### Films that contain oxygen: mean nearest-neighbour distance, work function and maximum atomic spin moment

For 9 films that contain oxygen, the table gives the mean nearest-neighbour distance, work function and maximum atomic spin moment that the unnamed code yields at the PBE level.

| crystal | crystal structure | film | mean nearest-neighbour distance (Å) | work function (eV) | max. spin moment of an atom (μB) |
|---|---|---|---|---|---|
| EuGdO2(11-20) | R3m | 5.7 Å | 2.207 | 2.560 | 6.702 |
| Fe2O3(0001) | R-3c | 8.9 Å | 1.873 | 3.848 | 3.261 |
| FeO(101) | P4_2/mmc | 7.4 Å | 1.885 | 4.589 | 2.954 |
| TiCoO3(0001) | R-3 | 9.3 Å | 1.899 | 4.775 | 2.486 |
| TiVO4(010) | Pmn2_1 | 7.4 Å | 1.824 | 4.791 | 0.816 |
| Ru3W3S2O10(100) | – | 10 Å, S at the surface | 1.982 | 4.850 | 0.489 |
| TiRuO4(010) | Cmmm | 10.0 Å | 1.922 | 5.677 | 0.846 |
| VO2(100) | P4_2/mnm | 13.7 Å | 1.860 | 5.779 | 0.993 |
| Cu2P2O7(110) | C2/m | 15.6 Å | 1.613 | 6.536 | 0.634 |

Where the maximum atomic spin moment is larger, the work function is usually smaller. VO2(100) and TiVO4(010) run against this tendency: VO2(100) has the larger maximum atomic spin moment of the two (0.993 μB against 0.816 μB), yet its work function, 5.779 eV, is larger than that of TiVO4(010), 4.791 eV. At 6.536 eV, the work function of Cu2P2O7(110) exceeds that of every other crystal here, and at 2.560 eV, the work function of EuGdO2(11-20) falls below all the rest.